**Calculated values for crystals of four elements, refractive index, longitudinal speed of sound and density**

This memo covers 7 crystals of four elements. Their refractive index, longitudinal speed of sound and density come from PBE calculations run in the unnamed code and are given in the table that follows. The mean atomic mass follows from the formula, so it does not depend on the method used.

```
crystal     structure  long-wavelength refractive index  longitudinal speed of sound (km/s)  mean atomic mass (u)  density (g/cm³)
ZnPbSeS           R3m                              2.96                                 3.2                 95.90             5.99
SiGe3Sn2N8       R-3m                              2.74                                 7.6                 42.53             6.40
ZrAsPS6            Pm                              2.57                                 3.3                 43.28             2.64
YSc3InN5          R3m                              3.22                                 7.9                 40.86             5.46
CsTlSnF6         P3m1                              1.52                                 1.8                 63.33             4.86
YAlGa4N6           Cm                              2.45                                 7.0                 39.90             5.30
K2Li2GeSe4       Fddd                              2.31                                 3.4                 53.40             3.23
```

The highest longitudinal speed of sound in the table belongs to YSc3InN5, and the lowest longitudinal speed of sound belongs to CsTlSnF6. Sorting by mean atomic mass and by longitudinal speed of sound gives broadly opposite orders, since crystals with a higher mean atomic mass tend to have a lower longitudinal speed of sound.

When ZnPbSeS and CsTlSnF6 are compared, the tendency is reversed: ZnPbSeS has the higher mean atomic mass, 95.90 u against 63.33 u, yet its longitudinal speed of sound is higher, 3.2 km/s against 1.8 km/s. Although the mean atomic mass of SiGe3Sn2N8 (42.53 u) almost matches that of ZrAsPS6 (43.28 u), the longitudinal speed of sound does not: 7.6 km/s against 3.3 km/s. The 3 crystals that contain nitrogen have a mean longitudinal speed of sound of 7.5 km/s. The others average 2.9 km/s.